Calculated values of lattice parameter a and minimum direct gap are given for 6 crystals of space group P6_3/mmc that contain tellurium. All calculations were carried out in GPAW 26.7.0 at the LDA level.

| crystal | a (Å) | minimum direct gap (eV) |
|---|---|---|
| InTe | 4.234 | 0.29 |
| MgTe | 4.802 | 0.56 |
| Na2Te | 5.100 | 0.98 |
| K2Te | 5.653 | 1.53 |
| Rb2Te | 5.906 | 1.44 |
| Cs2Te | 6.169 | 1.75 |

The smallest minimum direct gap was calculated for InTe, 0.29 eV, whereas Cs2Te reaches the largest minimum direct gap in the set, 1.75 eV. The lattice parameters a roughly follow the minimum direct gaps, with the larger lattice parameters a found mostly among the crystals of larger minimum direct gap. Compare K2Te and Rb2Te: the minimum direct gap is larger for K2Te (1.53 eV against 1.44 eV), whereas the lattice parameter a of K2Te is smaller (5.653 Å against 5.906 Å). This does not follow the tendency. No steady trend of the minimum direct gap is observed on going down the group in Na2Te 0.98 eV, K2Te 1.53 eV, Rb2Te 1.44 eV, Cs2Te 1.75 eV.